The table below lists the calculated Debye temperature, shear modulus, effective hole mass and band gap of 15 crystals of four elements. All values were obtained with PBEsol in the unnamed code.

| crystal | structure | elastic Debye temperature (K) | shear modulus (GPa) | hole mass (mₑ) | band gap (eV) |
|---|---|---|---|---|---|
| Zn2AlCuS4 | I-42m | 379.11 | 35.4 | 0.57 | 1.7 |
| AlCd2AgSe4 | I-42m | 200.04 | 16.8 | 0.28 | 0.7 |
| Zn4BeTe2Se3 | Imm2 | 269.91 | 29.2 | 0.24 | 1.2 |
| Ga4SbAsP2 | I-4 | 348.60 | 44.0 | 0.12 | 0.7 |
| Al3GaIn2N6 | P1 | 601.40 | 92.2 | 0.53 | 2.0 |
| Ga5SbAs2P2 | Imm2 | 342.36 | 43.0 | 0.10 | 0.4 |
| MgZn5Te5S | P3m1 | 217.51 | 20.0 | 0.26 | 0.6 |
| CsK3Tl4O4 | P1 | 154.21 | 11.7 | 1.87 | 1.2 |
| Rb2IBrO6 | R3m | 229.81 | 14.6 | 1.32 | 3.2 |
| LiAl2AgS4 | I-4 | 328.96 | 22.0 | 1.59 | 2.7 |
| Mg2InCuS4 | I-42m | 300.07 | 21.2 | 0.58 | 1.1 |
| Al4CdAs4S | R3m | 343.47 | 34.4 | 0.28 | 1.5 |
| Lu2ScAlO6 | P-6m2 | 485.48 | 79.7 | 1.51 | 2.9 |
| Mg2GeSnN4 | Pc | 543.01 | 70.2 | 0.51 | 1.8 |
| Cd2SiGeP4 | I-4 | 356.08 | 38.6 | 0.23 | 1.2 |

Among these crystals, CsK3Tl4O4 has the largest effective hole mass, at 1.87 mₑ, and Ga5SbAs2P2 the smallest, at 0.10 mₑ. There is a general tendency for the band gap to be larger where the effective hole mass is larger. The trend fails for CsK3Tl4O4 against Al3GaIn2N6: CsK3Tl4O4 leads in effective hole mass (1.87 mₑ against 0.53 mₑ), but its band gap is smaller (1.2 eV against 2.0 eV). Separating out the 3 crystals that contain oxygen gives an average effective hole mass of 1.57 mₑ for this group and 0.44 mₑ for all others.